### Calculated volume per atom and minimum direct gap of crystals of space group P4/mmm that contain oxygen

This table reports calculated volume per atom and minimum direct gap for 16 crystals of space group P4/mmm that contain oxygen. All values come from PBE calculations performed in CP2K 2026.2.

| crystal | volume per atom (Å³) | minimum direct gap (eV) |
|---|---|---|
| HfTiO4 | 10.137 | 1.4 |
| KHf2BiO6 | 13.862 | 2.7 |
| TaO2F | 15.176 | 2.6 |
| BaSr2Sn3O9 | 14.474 | 0.9 |
| LiZr2AsO6 | 13.890 | 1.1 |
| Ca2TiGeO6 | 11.393 | 2.4 |
| BaZrAl2O6 | 10.844 | 2.1 |
| Na2CaOF2 | 17.086 | 2.2 |
| Mg2ZrHfO6 | 13.655 | 1.1 |
| SrZrSO2 | 18.184 | 2.5 |
| SrSn2PbO6 | 14.282 | 1.3 |
| SrZnSn2O6 | 13.710 | 0.9 |
| SrHfSnPbO6 | 14.202 | 2.0 |
| YScAl2O6 | 9.918 | 2.5 |
| CaZnGe2O6 | 10.743 | 1.5 |
| Sr2ScTaO6 | 13.549 | 1.6 |

The volume per atom ranges from 9.918 Å³ for YScAl2O6 to 18.184 Å³ for SrZrSO2. No consistent tendency in the minimum direct gap can be read from the volume per atom for this set of crystals. Although BaSr2Sn3O9 and SrHfSnPbO6 are close in volume per atom, at 14.474 Å³ and 14.202 Å³, their minimum direct gap differs markedly, being 0.9 eV and 2.0 eV respectively. Of the crystals in the table, 6 contain strontium. Their volume per atom averages 14.733 Å³, against 12.670 Å³ for the others.